# Bulk modulus, Young's modulus and elastic constant C44 for a set of crystals of space group P4/mmm

Here we look at 8 crystals of space group P4/mmm. Their bulk modulus, Young's modulus and elastic constant C44 were calculated in the unnamed code with HSE06, and the table below shows the results. The column with the mean atomic mass is derived from the formula and does not come from the calculations.

| crystal | bulk modulus (GPa) | mean atomic mass (u) | Young's modulus (GPa) | C44 (GPa) |
|---|---|---|---|---|
| NiPd2Sn | 168.34 | 98 | 176.51 | 74 |
| InAuPd2 | 147.01 | 131 | 149.13 | 76 |
| TiAlCu2 | 125.23 | 50 | 194.42 | 105 |
| TiAl5Co | 124.65 | 35 | 197.81 | 74 |
| In2Ni | 89.23 | 96 | 104.56 | 30 |
| Ca6SiGeO2 | 63.64 | 37 | 128.43 | 55 |
| La2CuPd | 60.20 | 112 | 47.38 | 12 |
| La2CuAu | 58.33 | 135 | 62.98 | 23 |

As for the elastic constant C44, the two ends of the range are marked by TiAlCu2 with 105 GPa and by La2CuPd with 12 GPa. As a rule, though not without exceptions, the crystals whose elastic constant C44 is higher are also those whose Young's modulus is higher. Not every pair follows the trend. Compare InAuPd2 and TiAl5Co: the elastic constant C44 is 76 GPa for InAuPd2 and 74 GPa for TiAl5Co, while the Young's modulus is 149.13 GPa and 197.81 GPa, so here the Young's modulus is lower for the crystal whose elastic constant C44 is higher.